Distance to the site's neighbours, density of states near the Fermi level and substitution energy were calculated for 10 point defects in crystals that contain silicon with LDA in GPAW 26.7.0 and are collected below.

| crystal | crystal structure | defect | mean distance to neighbours (Å) | DOS within 0.4 eV of the Fermi level (states/eV per atom) | substitution energy (eV) |
|---|---|---|---|---|---|
| Si2GeSn | P3m1 | C-doped, cell of 32 atoms | 2.16 | 0.09 | 1.54 |
| Si6Ge5C | Cm | Al-doped, cell of 36 atoms | 2.39 | 0.12 | 0.30 |
| Si3Ge2C | I-4m2 | P-doped, cell of 30 atoms | 2.41 | 0.16 | -2.27 |
| NiSi2 | fluorite | Au-doped, cell of 24 atoms | 2.50 | 0.32 | 2.56 |
| SiGe7 | R3 | As-doped, cell of 32 atoms | 2.50 | 0.24 | 0.06 |
| Hf3Si3P8 | Imm2 | Zr-doped, cell of 28 atoms | 2.60 | 0.35 | -0.05 |
| Ta2Si | I4/mcm | As-doped, cell of 24 atoms | 2.62 | 0.60 | 0.81 |
| WMoSi3Ge | P4mm | Nb-doped, cell of 24 atoms | 2.62 | 0.20 | 0.00 |
| WSi2 | I4/mmm | As-doped, cell of 27 atoms | 2.63 | 0.16 | 1.26 |
| Y2Ti2SiGe | P4mm | Ga-doped, cell of 24 atoms | 2.85 | 1.11 | 1.05 |

In most rows a larger distance to the site's neighbours goes with a higher density of states near the Fermi level. Exception: As-doped WSi2 has the larger distance to the site's neighbours (2.63 Å vs 2.50 Å for Au-doped NiSi2), but its density of states near the Fermi level is lower (0.16 states/eV per atom vs 0.32 states/eV per atom).

Defect energies: neutral defects, atoms exchanged with the pure elements.